13 crystals that contain aluminium with their longitudinal speed of sound and density, calculated with PET-OMAD-S+D3(BJ) in UPET. Whether each of these crystals can be made is not shown by such calculations, and some are known only on paper.

| crystal | structure | longitudinal speed of sound (km/s) | density (g/cm³) |
|---|---|---|---|
| AlGaIn2Sb4 | R3m | 3.8 | 5.5 |
| AlGa3BiAs3 | Amm2 | 4.1 | 5.8 |
| Mg2AlAgS4 | I-42m | 5.5 | 3.1 |
| Al2Ga3As2P3 | R3m | 5.7 | 4.1 |
| AlGa2P3 | I-4m2 | 6.3 | 3.6 |
| AlGaInN3 | P2_1 | 7.1 | 5.8 |
| AlGa5N6 | Cm | 7.6 | 5.8 |
| ScAl2InN4 | P-42m | 7.6 | 4.6 |
| Al2B2AsP3 | Amm2 | 7.6 | 3.2 |
| Al4GaInN6 | Cm | 8.2 | 4.7 |
| ScAl4GaN6 | Cm | 8.9 | 3.9 |
| Sc2AlGaN4 | Cm | 9.1 | 5.1 |
| AlN | wurtzite | 10.4 | 3.3 |

Between density and longitudinal speed of sound there is no clear trend in these data. 9 crystals contain gallium. Their mean density is 4.9 g/cm³, that of the others 3.5 g/cm³.